Crystals of space group Pmn2_1 compared by effective electron mass and formation energy

The table below lists 15 crystals of space group Pmn2_1 with their effective electron mass and formation energy, all of them calculated with PBEsol in CP2K 2026.2.

\begin{tabular}{lrr}
\hline
crystal & electron mass (mₑ) & formation energy (eV/atom) \\
\hline
In2SeS & 0.184 & -0.48 \\
NbVO5 & 1.329 & -2.46 \\
Ba2CdHgS4 & 0.257 & -1.32 \\
Ba2CdHgSe4 & 0.176 & -1.21 \\
HfGeO4 & 0.350 & -2.62 \\
SiGeO4 & 0.340 & -2.17 \\
Li2AlGaO4 & 0.408 & -2.39 \\
Ga2AsP & 0.156 & -0.32 \\
Ba2CdHgO4 & 0.281 & -1.71 \\
Al2SeS & 0.842 & -0.69 \\
CdTeO4 & 0.237 & -0.74 \\
AlSbAs2 & 0.147 & -0.08 \\
Ba2CdHgTe4 & 0.165 & -1.04 \\
ZrSiO4 & 0.770 & -2.92 \\
TiSiO4 & 1.129 & -2.89 \\
\hline
\end{tabular}

AlSbAs2 comes out with the highest formation energy in the table, −0.08 eV/atom, while ZrSiO4 has the lowest, −2.92 eV/atom. Looking across the table, a higher formation energy tends to come with a smaller effective electron mass. The tendency does not hold for every pair. Al2SeS has the higher formation energy (−0.69 eV/atom against −1.71 eV/atom for Ba2CdHgO4), yet its effective electron mass of 0.842 mₑ is larger than that of Ba2CdHgO4, at 0.281 mₑ. Comparing NbVO5 with ZrSiO4 gives another case that breaks the pattern, since NbVO5 has the higher formation energy, −2.46 eV/atom compared with −2.92 eV/atom, and yet its effective electron mass of 1.329 mₑ is larger than the 0.770 mₑ of ZrSiO4. In Ba2CdHgO4 −1.71 eV/atom, Ba2CdHgS4 −1.32 eV/atom, Ba2CdHgSe4 −1.21 eV/atom, Ba2CdHgTe4 −1.04 eV/atom, one element steps down its group while the rest stay put, and each step raises the formation energy.